Below are linear thermal expansion coefficient at 300 K, Young's modulus and density for 7 crystals of space group Pmmm. These are calculated values, obtained with PBEsol in Quantum ESPRESSO.

```
crystal  linear thermal expansion at 300 K (×10⁻⁶/K)  Young's modulus (GPa)  density (g/cm³)
HfTiB4                                          4.78                  581.7             8.18
ScHfB4                                          5.08                  525.6             7.55
HfNbB4                                          5.39                  559.6             9.26
HfTaB4                                          5.61                  565.9            11.91
MgTiB4                                          6.26                  437.9             3.62
MgScB4                                          6.61                  378.6             3.23
TiTaAl2                                         8.05                  185.4             7.34
```

For HfTaB4 the density is 11.91 g/cm³, the highest value here. For MgScB4 it is 3.23 g/cm³, the lowest value. Crystals with a higher Young's modulus mostly have a higher density as well. The tendency does not hold for HfTiB4 and HfNbB4. Here HfTiB4 has the higher Young's modulus, 581.7 GPa against 559.6 GPa, but a lower density, 8.18 g/cm³ against 9.26 g/cm³. Of the crystals listed, 4 contain hafnium. Their mean density is 9.22 g/cm³, against 4.73 g/cm³ for the others.